# Results for films that contain aluminium: density of states near the Fermi level, work function and mean nearest-neighbour distance

I calculated the density of states near the Fermi level, work function and mean nearest-neighbour distance of 10 films that contain aluminium with PBEsol, using VASP, and the values are collected below.

| crystal | crystal structure | film | DOS within 0.2 eV of the Fermi level (states/eV per atom) | work function (eV) | mean nearest-neighbour distance (Å) |
|---|---|---|---|---|---|
| V2AlIr(110) | – | 8 Å, Al at the surface | 1.03 | 4.467 | 2.566 |
| Ti2Al3Ni(010) | – | 12 Å, Ni at the surface | 0.77 | 3.777 | 2.609 |
| Ti2Al7Pt6(10-10) | – | 11 Å, Ti at the surface | 0.56 | 4.164 | 2.493 |
| Al3In2(110) | – | 7 Å, In at the surface | 0.50 | 3.962 | 2.814 |
| Nb3Al8(100) | C2/m | 4.6 Å | 0.50 | 4.062 | 2.664 |
| HfAl2(10-10) | P6_3/mmc | 9.0 Å | 0.49 | 3.961 | 2.705 |
| AlAg(11-20) | R-3m | 8.7 Å | 0.42 | 4.447 | 2.718 |
| Al2Cu(110) | Pmmm | 6.5 Å | 0.42 | 4.344 | 2.628 |
| HfAl3(111) | Cu3Au type | 21.1 Å | 0.40 | 4.430 | 2.831 |
| AlCuAg(100) | C2/m | 6.6 Å | 0.31 | 4.644 | 2.693 |

The highest density of states near the Fermi level I found is that of V2AlIr(110) (1.03 states/eV per atom). The lowest density of states near the Fermi level is that of AlCuAg(100) (0.31 states/eV per atom). Most crystals with a higher density of states near the Fermi level have a smaller mean nearest-neighbour distance. This does not hold for Al3In2(110) and Al2Cu(110). With 0.50 states/eV per atom against 0.42 states/eV per atom, Al3In2(110) has the higher density of states near the Fermi level, yet its mean nearest-neighbour distance is larger: 2.814 Å against 2.628 Å. AlAg(11-20) likewise does not follow the tendency when compared with AlCuAg(100). Its density of states near the Fermi level is higher (0.42 states/eV per atom versus 0.31 states/eV per atom), but its mean nearest-neighbour distance is larger (2.718 Å versus 2.693 Å).